Using HSE06 in VASP, we calculated the maximum atomic spin moment and maximum gap near the Fermi level of 6 point defects in crystals that contain platinum, and the results are collected in the table below. The crystal structures had already been relaxed with PBEsol before these calculations were made.

| crystal | crystal structure | defect | max. spin moment of an atom (μB) | max. gap near the Fermi level (eV) |
|---|---|---|---|---|
| Cs2PtC2 | P-3m1 | Au-doped, cell of 30 atoms | 0.04 | 1.62 |
| PtSe2 | – | 8.33% In, sheet | 0.04 | 1.60 |
| PtS2 | – | 25% Al, sheet | 0.11 | 1.95 |
| PtGeSe2S2 | – | Sb-doped, sheet, cell of 36 atoms | 0.14 | 0.96 |
| Rb2PtI6 | Fm-3m | I vacancy, cell of 35 atoms | 0.37 | 0.56 |
| Cs2PtCl6 | Fm-3m | Pt vacancy, cell of 35 atoms | 0.64 | 2.37 |

For maximum gap near the Fermi level, the Pt vacancy in Cs2PtCl6 sits at the upper end of the table with 2.37 eV and the I vacancy in Rb2PtI6 at the lower end with 0.56 eV. In this table, the maximum gap near the Fermi level does not rise or fall in any consistent way with the maximum atomic spin moment.